For 16 crystals of space group Immm, we calculated maximum atomic spin moment and volume per atom with PBE, using VASP 6.6.1. The results are given in the following table. Only the mean atomic mass is not a calculated quantity here. It is fixed by the formula.

```
crystal      mean atomic mass (u)  max. spin moment of an atom (μB)  volume per atom (Å³)
Ba3Mn4InHg6                 139.3                              3.82                 27.09
Y3In4Ni4                     87.3                              0.00                 20.15
Y3Co6Sn5                     86.7                              1.37                 18.47
Y6GaNi2                      80.1                              0.00                 24.77
MnFeNi5Pt                    74.9                              3.44                 11.97
La3Ni4Si4                    69.4                              0.00                 18.51
YGa6Co6                      66.2                              0.73                 13.71
Cr2IrC2                      64.0                              0.74                 10.08
LuFe10Si2                    60.7                              2.35                 12.44
ZrCrSi2                      49.8                              0.00                 14.89
Y3Al7Fe4                     48.5                              0.00                 17.08
V9Co4NiSi8                   44.4                              0.00                 12.62
NaAlFe3Si                    40.9                              2.20                 14.73
Nb3CrO8                      38.2                              2.67                 11.49
Ti2TaVO8                     38.0                              1.60                 10.94
Mg2CuO3                      26.7                              0.58                  9.63
```

There is a general tendency for the volume per atom to be larger in crystals whose mean atomic mass is higher. An exception is found in MnFeNi5Pt and Y3Al7Fe4. The mean atomic mass is 74.9 u for MnFeNi5Pt and 48.5 u for Y3Al7Fe4, so MnFeNi5Pt has the higher mean atomic mass, while its volume per atom, 11.97 Å³, is smaller than that of Y3Al7Fe4, 17.08 Å³.

The volume per atom ranges from 9.63 Å³ for Mg2CuO3 to 27.09 Å³ for Ba3Mn4InHg6. If the table is split into the 3 crystals that contain oxygen and the remainder, the mean volume per atom is 10.69 Å³ in the first group and 16.65 Å³ in the second.